Crystals of space group P4/mmm: elastic constant C11 and shear modulus

Calculated data: elastic constant C11 and shear modulus of 10 crystals of space group P4/mmm. Method: PBEsol. Program: unnamed code.

<table>
<tr><th>crystal</th><th>C11 (GPa)</th><th>shear modulus (GPa)</th></tr>
<tr><td>Sc3GaN4</td><td>426.84</td><td>151.30</td></tr>
<tr><td>NbAl2Ru3</td><td>403.44</td><td>114.93</td></tr>
<tr><td>Ta3AlRu2</td><td>403.20</td><td>85.74</td></tr>
<tr><td>TaVW2</td><td>365.91</td><td>83.08</td></tr>
<tr><td>ZnNiPd2</td><td>308.15</td><td>47.94</td></tr>
<tr><td>Sr2ZrHfO6</td><td>292.06</td><td>98.31</td></tr>
<tr><td>Ti2GaMo</td><td>248.74</td><td>61.42</td></tr>
<tr><td>Al5RuW2</td><td>239.87</td><td>76.51</td></tr>
<tr><td>Ti3Zn2W</td><td>205.08</td><td>60.66</td></tr>
<tr><td>ZnHgTeS</td><td>102.50</td><td>28.39</td></tr>
</table>

There is a tendency here. Crystals with a higher shear modulus usually have a higher elastic constant C11. Compare Al5RuW2 with ZnNiPd2. Al5RuW2 has the higher shear modulus (76.51 GPa against 47.94 GPa), but its elastic constant C11 is lower (239.87 GPa against 308.15 GPa). Sr2ZrHfO6 against TaVW2 is likewise an exception. Shear modulus: 98.31 GPa for Sr2ZrHfO6, 83.08 GPa for TaVW2. Elastic constant C11: 292.06 GPa for Sr2ZrHfO6, 365.91 GPa for TaVW2. So Sr2ZrHfO6 has the higher shear modulus but the lower elastic constant C11. Sc3GaN4 has the highest elastic constant C11 in the table, 426.84 GPa. ZnHgTeS has the lowest elastic constant C11, 102.50 GPa.